**Crystals that contain oxygen: band gaps**

I calculated the band gaps of 16 crystals that contain oxygen with revPBE, using SIESTA, and put the results in the table below. The structures were relaxed beforehand with r2SCAN, not with the method used for these values. The mean atomic mass isn't a calculated result. It follows directly from the formula.

```
crystal            structure  band gap (eV)  mean atomic mass (u)
HfNiO3                   R3c          1.405                 57.04
TaNbW2O8                  Pm          0.000                 64.13
BaTiO3      cubic perovskite          1.767                 46.64
BaSrZr2O6             P4/mmm          3.205                 50.34
LuNbPb2O6             P4/mmm          0.629                 77.83
ZrNiO3                   R3c          1.375                 39.58
BaSrHf2O6             P4/mmm          3.701                 67.79
Hf3NbO8                 P2/m          0.000                 63.03
Ba2YCu3O7               Pmmm          0.000                 51.25
BaZrHfPbO6              Pmmm          3.461                 71.02
ZrSO                  P4/nmm          0.815                 46.43
TiNiO3                   R3c          1.196                 30.91
LuNbO4                 P-4m2          1.398                 55.31
W2MoO9                  Cmmm          0.197                 50.64
SrMgTi2O6               I4mm          2.565                 30.37
NbAlO4                  Pbcn          2.673                 30.65
```

The band gap climbs steadily along TiNiO3 1.196 eV, ZrNiO3 1.375 eV, HfNiO3 1.405 eV, where the only change is one element moving down the group. I can't see any clear relation between the band gap and the mean atomic mass in this table. Averaged over the 3 crystals that contain strontium, the band gap is 3.157 eV. For the rest it is 1.147 eV.